## Ionisation energy and band gap across sheets that contain phosphorus

The table collects rev-vdW-DF2 results from VASP 6.6.1 for the ionisation energy and band gap of 13 sheets that contain phosphorus.

\begin{tabular}{lrrr}
\hline
crystal & form & ionisation energy (eV) & band gap (eV) \\
\hline
GeSnPCl & single layer & 5.75 & 1.1 \\
SiP & single layer & 6.00 & 1.9 \\
MnGeP2Se6 & 2 layers & 5.16 & 0.5 \\
SnPHO3 & 2 layers & 6.19 & 3.7 \\
BP & turned 180°, B over a hollow & 4.86 & 0.4 \\
GeSnPI & single layer & 5.41 & 1.1 \\
CdSnP2S6 & 3 layers & 5.80 & 1.5 \\
PbPTe3 & 2 layers & 5.24 & 0.9 \\
ZnPS3 & 2 layers & 6.21 & 2.0 \\
CdPTe3 & single layer & 5.25 & 0.7 \\
PtSnP2Se6 & 2 layers & 5.55 & 0.8 \\
CrAgP2Se6 & single layer & 5.60 & 0.9 \\
AsPO4 & 2 layers & 8.90 & 4.0 \\
\hline
\end{tabular}

Crystals with a larger band gap tend to have a higher ionisation energy as well, although the trend is not strict. The tendency does not hold for GeSnPI and CrAgP2Se6. With a band gap of 1.1 eV, GeSnPI exceeds CrAgP2Se6 (0.9 eV) in this respect, but its ionisation energy of 5.41 eV is lower than that of CrAgP2Se6, which is 5.60 eV.